**The maximum atomic spin moment and volume per atom of crystals of space group R3**

This table gives the maximum atomic spin moment and volume per atom of 13 crystals of space group R3. The figures were calculated, using PBE+U within VASP.

```
crystal,max. spin moment of an atom (μB),volume per atom (Å³)
Ga3CoO6,0.0,9.8
LiV2ZnO6,1.0,10.3
V2FeCuO6,4.3,10.4
Ti2CoNiO6,2.7,10.5
V2MnFeO6,4.5,10.8
Co2RhSbO6,2.7,11.1
FeNi2TeO6,4.2,11.1
MnNi2BiO6,3.1,11.3
V3SbO6,2.6,11.7
Mn3FeBi4O12,4.2,12.9
NaYMn6O8,4.5,12.9
NbVMnO6,4.7,13.2
Sr11Eu3Sn3As12,6.7,30.1
```

As a general trend, a crystal with a larger volume per atom tends to have a larger maximum atomic spin moment too. Compare V3SbO6 with V2FeCuO6. The volume per atom is 11.7 Å³ for V3SbO6 and 10.4 Å³ for V2FeCuO6, so V3SbO6 has the larger volume per atom, but its maximum atomic spin moment is smaller: 2.6 μB against 4.3 μB. The tendency fails too for MnNi2BiO6 relative to V2MnFeO6. The volume per atom of MnNi2BiO6 is larger (11.3 Å³ and 10.8 Å³ respectively), but its maximum atomic spin moment is smaller (3.1 μB and 4.5 μB respectively).